The table below lists the formation energy and lattice parameter a of 6 crystals of space group C222, calculated with BEEF-vdW in VASP. The calculations do not produce the mean atomic mass, which is determined by the formula of each crystal.

| crystal | mean atomic mass (u) | formation energy (eV/atom) | a (Å) |
|---|---|---|---|
| TiTa2Si6 | 64.3 | -0.50 | 4.759 |
| TiNb2Si6 | 44.7 | -0.54 | 4.765 |
| TiV2Si6 | 35.4 | -0.49 | 4.619 |
| TiMo2Si6 | 45.4 | -0.48 | 4.694 |
| Al4Cu2AsPSe4 | 54.7 | -0.60 | 5.615 |
| AgAuBi8 | 197.7 | 0.07 | 6.770 |

The mean atomic mass and the lattice parameter a broadly move together: crystals with a higher mean atomic mass mostly show a larger lattice parameter a. The tendency does not hold for TiTa2Si6 and TiNb2Si6. The mean atomic mass is 64.3 u for TiTa2Si6 and 44.7 u for TiNb2Si6, while the lattice parameter a is 4.759 Å and 4.765 Å respectively, so the lattice parameter a of TiTa2Si6 is smaller. In the series TiV2Si6 4.619 Å, TiNb2Si6 4.765 Å, TiTa2Si6 4.759 Å, where only one element changes down a group, the lattice parameter a does not change in a single direction.